## Substitution energy and change in volume per atom of point defects in crystals that contain silicon

For each of 12 point defects in crystals that contain silicon, the substitution energy and change in volume per atom were calculated with PET-OMat-S, using UPET, and are entered in the table.

| crystal | crystal structure | defect | substitution energy (eV) | change in volume (%) |
|---|---|---|---|---|
| ZnCdSiGeO6 | R3 | Al-doped, cell of 40 atoms | -2.30 | -3.545 |
| TaW2Si6 | C2/m | V-doped, cell of 45 atoms | -0.04 | -0.794 |
| MoSiGe | I4mm | Ga-doped, cell of 27 atoms | -0.08 | -0.036 |
| Si5Ge6Sn | P3m1 | Ga-doped, cell of 36 atoms | -0.08 | 0.370 |
| LaIrSi3 | I4mm | Ge-doped, cell of 25 atoms | 0.21 | 0.752 |
| HgSiN2 | R3m | Ga-doped, cell of 28 atoms | 0.66 | 1.270 |
| Ti2Si3Ge | C2 | Hf-doped, cell of 36 atoms | 0.34 | 1.272 |
| TaSi4C5 | P3m1 | Bi-doped, cell of 40 atoms | 4.33 | 1.812 |
| Si5Ge3 | P3m1 | Sb-doped, cell of 32 atoms | 0.75 | 1.982 |
| Hf2SiC | Pmn2_1 | Sb-doped, cell of 32 atoms | 0.06 | 2.073 |
| SiGeO4 | Cmmm | B-doped, cell of 24 atoms | 4.88 | 2.148 |
| TaSiC2 | P6_3mc | In-doped, cell of 32 atoms | 1.90 | 3.123 |

Of all entries, In-doped TaSiC2 shows the largest change in volume per atom (3.123 %) and Al-doped ZnCdSiGeO6 the smallest (-3.545 %). In crystals whose change in volume per atom is larger, the substitution energy is mostly higher. Against the trend, Sb-doped Hf2SiC has a substitution energy of 0.06 eV, lower than the 0.66 eV of Ga-doped HgSiN2, even though its change in volume per atom of 2.073 % is larger than the 1.270 % of Ga-doped HgSiN2. Mean change in volume per atom: 2.336 % for the 3 crystals that contain carbon, 0.380 % for the rest. The defect energies are for neutral defects, with atoms exchanged with the pure elements.